For 11 films that contain indium, ionisation energy, band gap and electron affinity were calculated with PBE in SIESTA 5.4.2, and the table gives the results. The structures used here had been relaxed with PBEsol.

| crystal | crystal structure | film | ionisation energy (eV) | band gap (eV) | electron affinity (eV) |
|---|---|---|---|---|---|
| Sc2InN3(001) | – | 10 Å, Sc at the surface | 3.37 | 0.734 | 2.635 |
| Y2ScInN4(010) | C2/m | 5.0 Å | 2.98 | 0.145 | 2.833 |
| AlIn4As2P3(11-20) | R3m | 4.2 Å | 5.31 | 1.858 | 3.455 |
| GaInSbAs(11-20) | P3m1 | 4.3 Å | 5.06 | 1.589 | 3.474 |
| AlGaIn3As5(11-20) | R3m | 8.4 Å | 4.93 | 1.190 | 3.740 |
| InP(110) | zinc blende | 12.5 Å | 5.05 | 1.276 | 3.776 |
| Al3In2As5(11-20) | R3m | 8.3 Å | 5.07 | 1.169 | 3.902 |
| InBP2(11-20) | R3m | 3.6 Å | 5.27 | 1.211 | 4.061 |
| In3Sb2As(11-20) | P3m1 | 6.8 Å | 4.57 | 0.292 | 4.281 |
| AlInCdO4(11-20) | R3m | 8.3 Å | 5.75 | 1.274 | 4.472 |
| InN(10-10) | wurtzite | 9.2 Å | 4.99 | 0.458 | 4.529 |

As a rule, though not in every case, the crystals with a higher ionisation energy also have a larger band gap. The tendency fails for Al3In2As5(11-20) and InP(110): ionisation energy 5.07 eV against 5.05 eV, band gap 1.169 eV against 1.276 eV. The crystal with the higher ionisation energy, Al3In2As5(11-20), has the smaller band gap. InBP2(11-20) and GaInSbAs(11-20) are also an exception: InBP2(11-20) has the higher ionisation energy (5.27 eV against 5.06 eV), yet its band gap is smaller (1.211 eV against 1.589 eV).